For 9 crystals of space group R3m that contain selenium, the density, mean nearest-neighbour distance and band gap were calculated with PBE. The calculations were done in VASP. The table shows the results.

```
crystal,density (g/cm³),mean nearest-neighbour distance (Å),band gap (eV)
ErTlTeSe,7.48,3.070,0.00
CuSnTeSe,6.83,2.785,0.00
Cd5Te3Se2,5.45,2.757,0.20
Mg6CdTe5Se2,3.85,2.725,1.31
Hg4TeSeS2,7.35,2.653,0.00
Cd4TeSeS2,5.07,2.631,0.00
MnZnSe2,4.67,2.505,0.22
Zn5Se4S,4.89,2.443,1.19
Zn4TeSeS2,4.75,2.423,0.24
```

In most cases, a larger band gap goes with a lower density. The trend does not hold for Zn5Se4S and MnZnSe2. Zn5Se4S has a band gap of 1.19 eV, while MnZnSe2 has 0.22 eV. However, Zn5Se4S has a density of 4.89 g/cm³, which is higher than the 4.67 g/cm³ of MnZnSe2.